The table below lists density of states near the Fermi level and degree of spin polarisation near the Fermi level for 6 crystals of space group P4/mmm that contain oxygen, all calculated with PBE+U in GPAW. The crystal structures were relaxed beforehand with PBE.

```json
[
  {"crystal": "Ba2TiVO6", "DOS within 0.2 eV of the Fermi level (states/eV per atom)": 0.15, "degree of spin polarisation (%)": 100.0},
  {"crystal": "Ca2TiCrO6", "DOS within 0.2 eV of the Fermi level (states/eV per atom)": 0.17, "degree of spin polarisation (%)": 9.8},
  {"crystal": "Ba2HfVO6", "DOS within 0.2 eV of the Fermi level (states/eV per atom)": 0.19, "degree of spin polarisation (%)": 100.0},
  {"crystal": "TiCrPb2O6", "DOS within 0.2 eV of the Fermi level (states/eV per atom)": 0.36, "degree of spin polarisation (%)": 77.7},
  {"crystal": "AlFeBi2O6", "DOS within 0.2 eV of the Fermi level (states/eV per atom)": 0.04, "degree of spin polarisation (%)": 46.0},
  {"crystal": "La2TiMnO6", "DOS within 0.2 eV of the Fermi level (states/eV per atom)": 0.30, "degree of spin polarisation (%)": 18.6}
]
```

Density of states near the Fermi level and degree of spin polarisation near the Fermi level look unrelated in this set, at least as far as we can tell from the table.